# Mean nearest-neighbour distance and formation energy of crystals that contain nitrogen

Calculations with r2SCAN in the unnamed plane-wave code give the mean nearest-neighbour distance and formation energy of the 17 crystals that contain nitrogen shown in the table.

| crystal | structure | mean nearest-neighbour distance (Å) | formation energy (eV/atom) |
|---|---|---|---|
| Zr8Mo4CN3 | P-3m1 | 2.448 | -0.61 |
| Lu2BiN | P4/nmm | 2.441 | -1.44 |
| ZrHf2AlN | Cmc2_1 | 2.367 | -1.07 |
| In2CN | R-3m | 2.357 | 0.74 |
| YGaN2 | P4/mmm | 2.312 | -0.79 |
| In4SbPN2 | Cm | 2.301 | 0.11 |
| Sc6C5N | C2/m | 2.285 | -0.63 |
| YScInN3 | I4mm | 2.268 | -1.31 |
| Sc5InN6 | P-3m1 | 2.255 | -1.80 |
| ZrHfNb2N4 | I-4m2 | 2.229 | -1.51 |
| Ta2NbRuN4 | Pmm2 | 2.129 | -0.80 |
| HfTi3N4 | C2/m | 2.114 | -1.92 |
| Ti6NO | P-31c | 2.091 | -1.31 |
| MgSiN2 | R3m | 1.779 | -0.99 |
| Si2GeN4 | P2_1/m | 1.744 | -0.90 |
| KN3 | I4/mcm | 1.724 | 1.23 |
| AlIn2B3N6 | P31m | 1.683 | -0.30 |

No clear trend connects the formation energy with the mean nearest-neighbour distance for these crystals. For the 3 entries that contain hafnium, the formation energy averages -1.50 eV/atom. For all other entries it averages -0.63 eV/atom. The formation energy is highest for KN3 and lowest for HfTi3N4, at 1.23 eV/atom and -1.92 eV/atom respectively.